# The minimum direct gap and formation energy of crystals that contain zinc, calculated

The table gives minimum direct gap and formation energy for 12 crystals that contain zinc, calculated with PBE in SIESTA 5.4.2. Unlike the other columns, mean atomic mass follows from the formula alone.

```
crystal,structure,minimum direct gap (eV),mean atomic mass (u),formation energy (eV/atom)
ZnAl4CdO8,F-43m,3.2,30,-2.533
ZnBeO2,I-42d,2.8,27,-2.069
MgZnO2,Ama2,2.0,30,-2.030
CaZn3O4,P3m1,0.8,38,-1.885
Zn4SiGeO8,P3m1,1.9,35,-1.785
MgZn3O4,Pm-3m,2.3,36,-1.783
ZnIn2SnO6,R-3,1.0,51,-1.456
Zn4TeSeS2,P3m1,0.4,67,-0.665
ZnCd3Se3S,Pm,0.8,84,-0.638
ZnCd3Se4,P2_1,0.8,90,-0.600
ZnAg2SiS4,I-42m,1.3,55,-0.458
MgZn5Hg2Te8,P3m1,0.5,111,-0.379
```

At the top of the range in minimum direct gap stands ZnAl4CdO8, with 3.2 eV. At the bottom stands Zn4TeSeS2, with 0.4 eV. Broadly, as the mean atomic mass rises here, the minimum direct gap falls.

Not every pair follows the tendency. ZnCd3Se4 has a higher mean atomic mass than Zn4TeSeS2 (90 u and 67 u), but its minimum direct gap is larger (0.8 eV and 0.4 eV). Among the crystals, the 7 that contain oxygen average 2.0 eV in minimum direct gap. The others average 0.8 eV.